Calculated Poisson's ratio and formation energy of crystals of three elements

For 11 crystals of three elements, the Poisson's ratio and formation energy given below were calculated with PBEsol, using GPAW.

| crystal | Poisson's ratio | formation energy (eV/atom) |
|---|---|---|
| KMgP (P4/nmm) | 0.23 | −0.6662 |
| BaMg2Sb2 (P-3m1) | 0.23 | −0.7808 |
| Lu3TiH8 (Pm-3m) | 0.24 | −0.6880 |
| Cs5Sr2Sb3 (I4/mmm) | 0.26 | −0.6059 |
| Cs2PtI6 (Fm-3m) | 0.27 | −1.0514 |
| GeSnO4 (P-42_1m) | 0.28 | −1.7289 |
| Al2NiCu (P-6m2) | 0.29 | −0.3104 |
| Nb2MnGe (Ama2) | 0.30 | −0.2870 |
| Mg4Se3S (P-43m) | 0.36 | −1.2609 |
| TlPbBr3 (cubic perovskite) | 0.37 | −0.8462 |
| Cd6SeS5 (P31m) | 0.37 | −0.6276 |

The values show no systematic dependence of the formation energy on the Poisson's ratio.